Here we turn to 13 crystals that contain calcium, whose mean nearest-neighbour distance and band gap were calculated with PBE. All calculations were made in VASP, and the table below sets out the results. With PBE, calculated band gaps tend to come out smaller than the measured values.

| crystal | mean nearest-neighbour distance (Å) | band gap (eV) |
|---|---|---|
| CaRu2P2 (I4/mmm) | 2.50 | 0.00 |
| CaSi (zinc blende) | 2.95 | 0.00 |
| BaCaLuAsO6 (F-43m) | 2.10 | 3.07 |
| BaCaAl8 (C2/m) | 2.81 | 0.00 |
| Ca4ZnO5 (I4/m) | 2.31 | 3.00 |
| SrCaHf2O6 (Pmm2) | 2.15 | 3.70 |
| Ba2CaSn3O9 (P4/mmm) | 2.23 | 0.63 |
| Ca2Zn2SeS3 (P3m1) | 2.51 | 1.57 |
| CaAl4O7 (C2/c) | 1.81 | 4.00 |
| CaLiAlCu (F-43m) | 2.90 | 0.00 |
| CaNb2Se6 (P4_2/mnm) | 2.55 | 0.00 |
| Ca2Pd3Ge (R-3m) | 2.77 | 0.00 |
| SrCa2F6 (I4/mmm) | 2.42 | 6.86 |

The largest mean nearest-neighbour distance in the table belongs to CaSi (2.95 Å), the smallest to CaAl4O7 (1.81 Å). As a broad tendency, the crystals with the larger mean nearest-neighbour distance are those with the smaller band gap, but the tendency admits exceptions. The tendency does not hold for SrCa2F6 and BaCaLuAsO6. Here the crystal with the larger mean nearest-neighbour distance, SrCa2F6 (2.42 Å against 2.10 Å), has the larger band gap: 6.86 eV against 3.07 eV.